**Computed distance to the site's neighbours and density of states near the Fermi level for a set of point defects in crystals that contain molybdenum**

This table reports calculated distance to the site's neighbours and density of states near the Fermi level for 10 point defects in crystals that contain molybdenum. All values come from r2SCAN calculations performed in VASP 6.6.1.

```
crystal   crystal structure                      defect  mean distance to neighbours (Å)  DOS within 0.4 eV of the Fermi level (states/eV per atom)
WMo               CsCl type                      25% Pb                           2.7844                                                       0.82
TaMoCN                P-6m2                       25% B                           2.2835                                                       0.51
Mo3Sb7                Im-3m                     8.33% W                           2.8483                                                       0.81
Mo5Si3               I4/mcm                    16.7% In                           2.6927                                                       0.55
Ru3Mo              P6_3/mmc                       25% V                           2.6874                                                       1.00
W3MoSi8                Cmmm  As-doped, cell of 24 atoms                           2.6550                                                       0.15
MoSiC2                 P3m1                    12.5% Ga                           2.0113                                                       0.38
Mo                      bcc  Ti-doped, cell of 32 atoms                           2.7474                                                       0.57
Ti3Mo5N8               Pmm2                     12.5% H                           2.2057                                                       0.37
Mo4Te5S3                  –               20% As, sheet                           2.5426                                                       0.40
```

Among the crystals in the table, Mo3Sb7 with 8.33% W has the largest distance to the site's neighbours, at 2.8483 Å, and MoSiC2 with 12.5% Ga has the smallest distance to the site's neighbours, at 2.0113 Å. A positive relation between density of states near the Fermi level and distance to the site's neighbours is apparent. Crystals whose density of states near the Fermi level is higher generally have a larger distance to the site's neighbours, though not in every case.

TaMoCN with 25% B and As-doped W3MoSi8 go against this tendency. TaMoCN with 25% B has the higher density of states near the Fermi level of the two (0.51 states/eV per atom against 0.15 states/eV per atom). Yet its distance to the site's neighbours is smaller: 2.2835 Å against 2.6550 Å. A further exception concerns Ru3Mo with 25% V and Mo3Sb7 with 8.33% W: Ru3Mo with 25% V has the higher density of states near the Fermi level (1.00 states/eV per atom against 0.81 states/eV per atom), yet its distance to the site's neighbours is smaller than that of Mo3Sb7 with 8.33% W (2.6874 Å against 2.8483 Å).